Calculations with PET-OMat-S in UPET gave the density and mean nearest-neighbour distance of 10 crystals that contain tellurium. The table below shows the results.

```
crystal	structure	density (g/cm³)	mean nearest-neighbour distance (Å)
MgZn2Te3	I-4m2	4.8	2.7087
Zn5Te4S	I4/mmm	6.0	2.6473
Hg2TeSe	R-3m	9.4	2.9675
AgBiTe2	R-3m	7.9	3.0688
MgZn3Te2Se2	P3m1	4.8	2.5704
InAgTeS	P1	5.3	2.6048
AlInCuAuTe4	I-4	6.1	2.6723
MnTe	R-3m	6.3	2.8805
CdHg2Te3	Imm2	6.7	2.8782
SiGeSn2Te8	Pmmm	5.6	2.8216
```

The mean nearest-neighbour distance and the density tend to rise together. A larger mean nearest-neighbour distance usually goes with a higher density. Compare MgZn2Te3 and Zn5Te4S. The mean nearest-neighbour distance is 2.7087 Å for MgZn2Te3 and 2.6473 Å for Zn5Te4S. The density is 4.8 g/cm³ for MgZn2Te3 and 6.0 g/cm³ for Zn5Te4S. So MgZn2Te3 has the larger mean nearest-neighbour distance but the lower density. The table holds 3 crystals that contain zinc. The mean density is 5.2 g/cm³ for these and 6.8 g/cm³ for the rest.